Crystals that contain zirconium and their calculated mean nearest-neighbour distance and density of states near the Fermi level

Quantum ESPRESSO calculations at the rVV10 level were carried out for 11 crystals that contain zirconium, and the resulting mean nearest-neighbour distance and density of states near the Fermi level are tabulated below.

| crystal | structure | mean nearest-neighbour distance (Å) | DOS within 0.2 eV of the Fermi level (states/eV per atom) |
|---|---|---|---|
| ZrHfTe2Se2 | P2/m | 2.78 | 0.2 |
| ZrSi | rock salt | 2.71 | 0.3 |
| Zr3CN2 | P-3m1 | 2.31 | 0.3 |
| ZrN | rock salt | 2.31 | 0.3 |
| ZrAs | rock salt | 2.76 | 0.5 |
| Zr2HC | R-3m | 2.33 | 0.5 |
| ZrAg | P4/nmm | 2.94 | 0.6 |
| Zr3Al | Pm-3n | 2.86 | 1.1 |
| ZrAg | R-3m | 3.05 | 1.1 |
| ZrCu | CsCl type | 2.84 | 1.4 |
| ZrAg | CsCl type | 2.99 | 1.6 |

Crystals with a higher density of states near the Fermi level tend to have a larger mean nearest-neighbour distance as well. An exception is formed by Zr2HC and ZrHfTe2Se2: the density of states near the Fermi level of Zr2HC (0.5 states/eV per atom) is higher than that of ZrHfTe2Se2 (0.2 states/eV per atom), yet its mean nearest-neighbour distance (2.33 Å) is smaller than that of ZrHfTe2Se2 (2.78 Å).